Ionisation energy and band gap for a set of films with (100) faces

Listed below are the ionisation energy and band gap of 6 films with (100) faces. All values were obtained from calculations with PBEsol in GPAW. Relaxation of the crystal structures had been carried out with PBE in advance.

```
crystal,crystal structure,film,ionisation energy (eV),band gap (eV)
SiGe6(100),C2/m,"16.3 Å, H-capped",4.430,0.52
GaIn2N3(100),Cmc2_1,5.2 Å,4.979,0.21
Al6Ga4As5P5(100),–,"8 Å, P at the surface",5.422,1.20
ZrGeO4(100),I-4m2,7.7 Å,6.646,2.66
ZrTiO4(100),I-4m2,7.8 Å,6.920,2.82
YTaO4(100),I-4m2,4.0 Å,7.053,4.31
```

Crystals with a higher ionisation energy mostly have a larger band gap as well. This does not hold for GaIn2N3(100) and SiGe6(100). The ionisation energy of GaIn2N3(100) is higher (4.979 eV against 4.430 eV), but its band gap is smaller (0.21 eV against 0.52 eV). The largest band gap in the table is found for YTaO4(100) (4.31 eV), the smallest for GaIn2N3(100) (0.21 eV).